# Calculated band gaps of crystals that contain arsenic

For 12 crystals that contain arsenic, the following table gives the band gaps as calculated with r2SCAN in GPAW. For the structures, we rely on a prior relaxation with PBE. The column for mean atomic mass comes from the formula alone and not from the calculations.

```
crystal      structure  band gap (eV)  mean atomic mass (u)
AlGa4Sb2As3         Cm          0.485                  77.4
Ag2SnAs2S6         P-3          0.162                  61.5
Al5GaAs5P           Pm          1.664                  50.9
AlGa2AsP2         P3m1          1.627                  50.5
ZrAs         NiAs type          0.000                  83.1
Cd2BiAsSe6        P31m          0.000                  98.3
In2SbAs           P3m1          0.000                 106.6
AlGaSbAs            Cm          0.758                  73.3
In2SbAs          P-4m2          0.000                 106.6
Ba2NaLiAs2       P-62m          1.096                  75.7
Si3As4           I-43d          0.000                  54.8
AlInAs2          P-4m2          0.971                  72.9
```

Where the mean atomic mass is higher, the band gap is mostly smaller. The tendency does not hold for AlGa4Sb2As3 and Si3As4. With 77.4 u against 54.8 u, AlGa4Sb2As3 has the higher mean atomic mass, yet its band gap is larger: 0.485 eV against 0.000 eV.